The table lists the mean nearest-neighbour distance and maximum atomic spin moment of 8 films that contain iron, calculated with PBEsol in VASP.

| crystal | crystal structure | film | mean nearest-neighbour distance (Å) | max. spin moment of an atom (μB) |
|---|---|---|---|---|
| FeBiI(100) | Pmn2_1 | 5.6 Å | 2.52 | 2.18 |
| FeRu(001) | Fd-3m | 3.7 Å | 2.42 | 2.53 |
| FeCo2Pd2(100) | C2/m | 10.9 Å | 2.46 | 2.88 |
| Fe4Ni(110) | I4/m | 8.9 Å | 2.40 | 2.90 |
| FePd(10-10) | NiAs type | 7.0 Å | 2.54 | 2.96 |
| FeNi3(100) | I4/mmm | 7.0 Å | 2.41 | 3.00 |
| MnFeNi(110) | I4mm | 6.9 Å | 2.38 | 3.55 |
| Cd3Fe2O5(001) | – | 12 Å, Fe at the surface | 2.18 | 3.64 |

A larger mean nearest-neighbour distance mostly goes with a smaller maximum atomic spin moment in this table. One case against the trend: for FePd(10-10) the mean nearest-neighbour distance is 2.54 Å and the maximum atomic spin moment is 2.96 μB, for FeRu(001) the mean nearest-neighbour distance is 2.42 Å and the maximum atomic spin moment is 2.53 μB. The larger mean nearest-neighbour distance here comes with the larger maximum atomic spin moment. Cd3Fe2O5(001) sits at the bottom in mean nearest-neighbour distance with 2.18 Å. FePd(10-10) sits at the top with 2.54 Å.